Mean nearest-neighbour distance and maximum atomic spin moment of films with (001) faces that contain iron

Each row is one of 13 films with (001) faces that contain iron. The columns give the mean nearest-neighbour distance and maximum atomic spin moment. These are calculated values (PBE, Quantum ESPRESSO 7.5).

| crystal | crystal structure | film | mean nearest-neighbour distance (Å) | max. spin moment of an atom (μB) |
|---|---|---|---|---|
| Fe2NiO3(001) | I4/mmm | 13.0 Å | 2.083 | 3.43 |
| Fe2Ag3(001) | – | 10 Å, Fe at the surface | 2.780 | 3.12 |
| Fe2CuAuP2(001) | – | 8 Å, P at the surface | 2.696 | 3.10 |
| FeCo2Ni2Mo(001) | – | 12 Å, Mo at the surface | 2.448 | 2.78 |
| Fe(001) | fcc | 3.5 Å | 2.463 | 2.77 |
| FeCo2Ni2Ru(001) | – | 12 Å, Ru at the surface | 2.450 | 2.76 |
| FeCo2Ni2Pd(001) | – | 12 Å, Pd at the surface | 2.444 | 2.76 |
| Fe2Co(001) | Fmmm | 18.1 Å | 2.440 | 2.75 |
| Fe3Ni2(001) | Immm | 20.0 Å | 2.458 | 2.70 |
| Nb5Fe2(001) | – | 12 Å, Fe at the surface | 2.716 | 2.36 |
| FeMo2(001) | – | 13 Å, Mo at the surface | 2.585 | 2.32 |
| FeB(001) | Pnma | 4.0 Å | 1.864 | 2.27 |
| FeWMo(001) | – | 13 Å, W at the surface | 2.586 | 2.21 |

FeB(001) has the smallest mean nearest-neighbour distance of all entries. Fe2Ag3(001) has the largest mean nearest-neighbour distance. We find no clear link between maximum atomic spin moment and mean nearest-neighbour distance in this data.